# Density, mean nearest-neighbour distance and formation energy of crystals that contain tantalum

We look at the density, mean nearest-neighbour distance and formation energy of 13 crystals that contain tantalum. The numbers are calculated, not measured. The method is SevenNet-0, and the program is SevenNet.

| crystal | density (g/cm³) | mean nearest-neighbour distance (Å) | formation energy (eV/atom) |
|---|---|---|---|
| ZrTaCN (R-3m) | 10.436 | 2.25 | −1.0865 |
| TaNbPb2O6 (P4/mmm) | 9.456 | 2.19 | −2.0183 |
| Ta2PdO6 (P-42_1m) | 8.453 | 1.95 | −2.2530 |
| LaTaPb2O6 (Pmm2) | 7.630 | 2.10 | −2.2996 |
| TaVN2 (P3m1) | 9.371 | 2.01 | −0.9574 |
| Ta2C (CdI2 type) | 14.753 | 2.19 | −0.6293 |
| Hf6TaC7 (R-3m) | 12.824 | 2.30 | −0.9637 |
| Ta2Mo (Fmmm) | 14.527 | 2.74 | −0.1568 |
| TaVN2 (P-6) | 10.149 | 2.04 | −0.8598 |
| BaSrTa2O6 (Amm2) | 8.076 | 2.19 | −2.7115 |
| TaW3N4 (Pmm2) | 15.607 | 2.14 | −0.3905 |
| Sc2TaNbO8 (C2) | 5.950 | 1.96 | −3.0927 |
| YTaSiGeO8 (I-4m2) | 5.827 | 1.79 | −2.6531 |

Of all crystals in the table, Ta2Mo has the largest mean nearest-neighbour distance, at 2.74 Å. The smallest mean nearest-neighbour distance belongs to YTaSiGeO8, at 1.79 Å. A higher density usually means a larger mean nearest-neighbour distance in this table. The link is a tendency, not an exact one.

One exception is TaVN2 (P-6) against BaSrTa2O6. TaVN2 (P-6) has the higher density (10.149 g/cm³ against 8.076 g/cm³). Yet its mean nearest-neighbour distance is smaller: 2.04 Å against 2.19 Å. TaW3N4 and ZrTaCN give another counterexample. Here TaW3N4 has a higher density than ZrTaCN, at 15.607 g/cm³ versus 10.436 g/cm³. But the mean nearest-neighbour distance of TaW3N4 is smaller, at 2.14 Å versus 2.25 Å.